# Crystals of four elements: effective electron mass and minimum direct gap

We look at the effective electron mass and minimum direct gap of 13 crystals of four elements. The numbers are calculated, not measured. The method is HSE06, and the program is VASP.

| crystal | electron mass (mₑ) | minimum direct gap (eV) |
|---|---|---|
| In2AgAsSe2 (I-4m2) | 0.06 | 0.57 |
| InHgPSe (R3m) | 0.05 | 0.63 |
| AgSbSeS (R3m) | 0.21 | 1.31 |
| RbGaSbH (P3m1) | 0.09 | 1.38 |
| B8SbAsP6 (Amm2) | 0.29 | 1.84 |
| Al2AgAsSe2 (I-4m2) | 0.19 | 1.89 |
| KLiCdTe2 (I-4m2) | 0.18 | 2.19 |
| Na2BiSbO4 (C2) | 0.41 | 2.21 |
| Ca2SiSnP4 (I-4) | 0.59 | 2.57 |
| Ba2GaIn3O8 (P3) | 0.35 | 3.18 |
| KMg2GaS4 (I-42m) | 0.27 | 3.84 |
| Ba3Zr2TiO9 (P-3m1) | 0.60 | 4.32 |
| CaZrAl2O6 (R32) | 1.30 | 5.36 |

Of all crystals in the table, CaZrAl2O6 has the largest effective electron mass, at 1.30 mₑ. The smallest effective electron mass belongs to InHgPSe, at 0.05 mₑ. The effective electron mass and the minimum direct gap tend to go together. A larger effective electron mass mostly comes with a larger minimum direct gap. An exception appears with Na2BiSbO4 and KMg2GaS4. Of the two, Na2BiSbO4 has the larger effective electron mass: 0.41 mₑ versus 0.27 mₑ. Its minimum direct gap, however, is smaller: 2.21 eV versus 3.84 eV.